**Results for crystals of space group R3: band gaps**

The band gaps given here for 11 crystals of space group R3 were obtained by calculation, with PBE as the method and GPAW 26.7.0 as the code. These calculations start from structures relaxed in a preceding step with PBEsol. The mean atomic mass is not a calculated result. It follows directly from the chemical formula.

```
crystal,mean atomic mass (u),band gap (eV)
Al4NiPt3,94,0.0
GaInBi2O6,70,1.7
Co6PdPtSi8,55,0.0
LiNbAgBiO6,51,0.3
LuAlGa2O6,44,3.2
Mg2TaMoO6,42,0.8
LiTi2BiO6,41,2.7
Y2AlGaO6,37,5.1
YAl3O6,27,5.1
LiV2HO6,21,2.2
Li7SbO6,19,3.8
```

The two properties tend to move in opposite directions: where the mean atomic mass is higher, the band gap is usually smaller. The tendency does not hold for GaInBi2O6 and LiNbAgBiO6. Here the crystal with the higher mean atomic mass is GaInBi2O6 (70 u against 51 u), but the band gap of GaInBi2O6 (1.7 eV) is larger than that of LiNbAgBiO6 (0.3 eV).